### Data set: point defects in crystals that contain germanium and their outward shift of the neighbours and maximum shift of a host atom

Below are 10 point defects in crystals that contain germanium. Their outward shift of the neighbours and maximum shift of a host atom were computed at the PET-OMat-S level with UPET.

<table>
<tr><th>crystal</th><th>crystal structure</th><th>defect</th><th>mean outward shift of neighbours (Å)</th><th>max. shift of a host atom (Å)</th></tr>
<tr><td>Si7Ge5</td><td>Cm</td><td>Ge vacancy (site 5 of 5), cell of 35 atoms</td><td>-0.614</td><td>2.1</td></tr>
<tr><td>SiGe</td><td>Pmma</td><td>Ge vacancy, cell of 31 atoms</td><td>-0.337</td><td>0.4</td></tr>
<tr><td>HfSi3Ge2N8</td><td>C2</td><td>Ge vacancy, cell of 27 atoms</td><td>-0.289</td><td>1.2</td></tr>
<tr><td>Ge2SnTe2Se</td><td>P3m1</td><td>Ge-on-Se antisite, cell of 24 atoms</td><td>-0.110</td><td>0.1</td></tr>
<tr><td>SiGe7</td><td>P3m1</td><td>Si-on-Ge antisite (site 5 of 7), cell of 32 atoms</td><td>-0.040</td><td>0.0</td></tr>
<tr><td>W2Mo2Si5Ge3</td><td>Pm</td><td>Ge vacancy (next to 2 Ge, 1 Mo, 3 Si and 4 W), cell of 23 atoms</td><td>-0.036</td><td>0.2</td></tr>
<tr><td>Mn3Ge</td><td>P6_3/mmc</td><td>Mn vacancy, cell of 23 atoms</td><td>-0.019</td><td>0.1</td></tr>
<tr><td>NiPdGe</td><td>Pmn2_1</td><td>Ge-on-Pd antisite (site 1 of 2), cell of 24 atoms</td><td>0.011</td><td>0.2</td></tr>
<tr><td>ZnGeP2</td><td>I-42d</td><td>Ge-on-Zn antisite, cell of 32 atoms</td><td>0.023</td><td>0.1</td></tr>
<tr><td>Si5Ge</td><td>P-3m1</td><td>Ge-on-Si antisite (site 1 of 5), cell of 48 atoms</td><td>0.035</td><td>0.0</td></tr>
</table>

The maximum shift of a host atom and the outward shift of the neighbours are roughly opposed here. A larger maximum shift of a host atom generally comes with a smaller outward shift of the neighbours. The Ge-on-Pd antisite in NiPdGe and the Si-on-Ge antisite in SiGe7 run against this tendency. Although the Ge-on-Pd antisite in NiPdGe has the larger maximum shift of a host atom (0.2 Å, compared with 0.0 Å for the Si-on-Ge antisite in SiGe7), its outward shift of the neighbours of 0.011 Å is larger than the -0.040 Å of the Si-on-Ge antisite in SiGe7. We find the same kind of exception for the Ge vacancy in W2Mo2Si5Ge3 and the Ge-on-Se antisite in Ge2SnTe2Se. Here the Ge vacancy in W2Mo2Si5Ge3 has the larger maximum shift of a host atom, 0.2 Å compared with 0.1 Å. Its outward shift of the neighbours should then follow the tendency. Instead, the outward shift of the neighbours of the Ge vacancy in W2Mo2Si5Ge3 is larger, at -0.036 Å compared with -0.110 Å for the Ge-on-Se antisite in Ge2SnTe2Se.